The table lists the density of states near the Fermi level and work function of 9 films with (001) faces that contain carbon. All values were calculated with PBE in SIESTA 5.4.2. The crystal structures were relaxed beforehand with a different method, PBEsol.

```
crystal,crystal structure,film,DOS within 0.2 eV of the Fermi level (states/eV per atom),work function (eV)
Hf2TiC3(001),Immm,9.6 Å,0.25,2.821
Fe2C(001),Pnnm,5.6 Å,0.82,4.149
HfTaC2(001),–,"9 Å, Hf at the surface",0.25,3.119
Mo2C(001),Pbcn,7.8 Å,0.76,3.228
TiC(001),rock salt,8.6 Å,0.18,4.256
Hf3C2N(001),Immm,9.7 Å,0.40,3.446
Nb2CN(001),Pmmn,6.3 Å,0.54,3.081
TaNbC2(001),–,"9 Å, Nb at the surface",0.41,3.296
Zr2Ta3C5(001),–,"11 Å, Zr at the surface",0.33,2.757
```

The density of states near the Fermi level is highest for Fe2C(001) (0.82 states/eV per atom) and lowest for TiC(001) (0.18 states/eV per atom). There is no clear link between the density of states near the Fermi level and the work function here. The 3 crystals that contain hafnium have a mean density of states near the Fermi level of 0.30 states/eV per atom. The others have a mean of 0.51 states/eV per atom.